The following table contains calculated values: the elastic constant C33 and formation energy of 9 crystals of space group R3, obtained with r2SCAN in VASP.

| crystal | C33 (GPa) | formation energy (eV/atom) |
|---|---|---|
| Co3IrSi4 | 433 | -0.506 |
| Co3NiSi4 | 408 | -0.487 |
| Co3PtSi4 | 388 | -0.413 |
| Co3PdSi4 | 368 | -0.390 |
| Si13Ge | 205 | 0.002 |
| Si13Sn | 195 | 0.035 |
| Cd6Se5S | 84 | -0.758 |
| Hg6Se5S | 81 | -0.227 |
| TiPbBi2O6 | 69 | -1.870 |

The elastic constant C33 ranges from 69 GPa for TiPbBi2O6 to 433 GPa for Co3IrSi4. Knowing the elastic constant C33 of a crystal in this table does not allow a reliable estimate of its formation energy. Along Co3NiSi4 408 GPa, Co3PdSi4 368 GPa, Co3PtSi4 388 GPa, where one element descends its group, the elastic constant C33 does not move steadily up or down. For the 4 crystals that contain cobalt, the elastic constant C33 averages 399 GPa, against 127 GPa for the other crystals.